### Calculated effective electron mass and Debye temperature for crystals that contain lutetium

The effective electron mass and Debye temperature given here for 7 crystals that contain lutetium were obtained by calculation, using PBEsol as implemented in GPAW.

```
crystal           electron mass (mₑ)  elastic Debye temperature (K)
CsLuF4 (R-3m)                   0.45                         261.17
LuYF6 (P2/m)                    0.54                         388.54
Li2LuBiS4 (C2/m)                0.36                         290.11
Lu2VPO8 (I-4m2)                 1.75                         448.87
KLuF4 (R-3m)                    0.53                         324.33
CsLuC2O6 (C2/c)                 1.04                         298.35
RbLuF4 (R-3m)                   0.49                         289.33
```

The highest Debye temperature in the table belongs to Lu2VPO8, at 448.87 K. The lowest belongs to CsLuF4, at 261.17 K. Crystals with a larger effective electron mass mostly have a higher Debye temperature as well, though not in every case. Not every pair follows the trend. CsLuF4, whose effective electron mass is larger than that of Li2LuBiS4 (0.45 mₑ versus 0.36 mₑ), has a Debye temperature of 261.17 K, which is lower than the 290.11 K found for Li2LuBiS4. The Debye temperature decreases step by step along KLuF4 324.33 K, RbLuF4 289.33 K, CsLuF4 261.17 K, where one element is exchanged for the one below it in the same group. These results do not tell whether every crystal listed can actually be made. Some are known only from calculations.